The minimum direct gaps in this table belong to 8 crystals that contain oxygen and result from calculations with r2SCAN+D3(BJ) in the unnamed code. A separate r2SCAN relaxation fixed the crystal structures before this step. The mean atomic mass is not a result of the calculations. It follows directly from the formula.

| crystal | structure | minimum direct gap (eV) | mean atomic mass (u) |
|---|---|---|---|
| ScAl3O6 | R-3 | 5.811 | 22 |
| TiGeO4 | Pmn2_1 | 2.103 | 31 |
| ScGaO3 | Cm | 3.546 | 33 |
| HfTi2GeO8 | Pmm2 | 3.051 | 40 |
| Cs3NbO8 | I-42m | 3.540 | 52 |
| HfGeO4 | Pmn2_1 | 2.818 | 53 |
| HfZnO3 | R-3 | 4.867 | 58 |
| SrBiClO2 | Cmcm | 3.989 | 73 |

Of all entries, ScAl3O6 shows the largest minimum direct gap (5.811 eV) and TiGeO4 the smallest (2.103 eV). The minimum direct gap goes up and down with no clear dependence on the mean atomic mass. Split the table into the 3 crystals that contain germanium and the rest. The mean minimum direct gap is 2.657 eV in the first group and 4.351 eV in the second.